**Table of density, minimum direct gap, minimum optical phonon frequency and maximum zone-centre phonon frequency without LO shift: crystals that contain ytterbium**

The table lists the density, minimum direct gap, minimum optical phonon frequency and maximum zone-centre phonon frequency without LO shift of 6 crystals that contain ytterbium, calculated with PBE in VASP.

| crystal | density (g/cm³) | minimum direct gap (eV) | min. optical phonon at Γ (cm⁻¹) | max. phonon at Γ, no LO shift (cm⁻¹) |
|---|---|---|---|---|
| YbMg2Bi2 (P-3m1) | 7.05 | 0.356 | 57 | 217 |
| BaYbPBr (R3m) | 5.44 | 1.453 | 57 | 229 |
| YbMg2BiSb (P3m1) | 6.25 | 0.870 | 63 | 224 |
| NaYbTe2 (R-3m) | 5.99 | 2.349 | 90 | 156 |
| NaYbSe2 (R-3m) | 5.83 | 2.953 | 103 | 182 |
| NaYbS2 (R-3m) | 4.88 | 3.270 | 115 | 278 |

NaYbS2 has the largest minimum direct gap in the table, 3.270 eV, and YbMg2Bi2 the smallest, 0.356 eV. Broadly, minimum direct gap and minimum optical phonon frequency rise together, so a larger minimum direct gap usually means a higher minimum optical phonon frequency. The trend fails for BaYbPBr against YbMg2BiSb. With the larger minimum direct gap (1.453 eV against 0.870 eV), BaYbPBr has the lower minimum optical phonon frequency (57 cm⁻¹ against 63 cm⁻¹). Down one group (NaYbS2 3.270 eV, NaYbSe2 2.953 eV, NaYbTe2 2.349 eV), the minimum direct gap decreases at every step.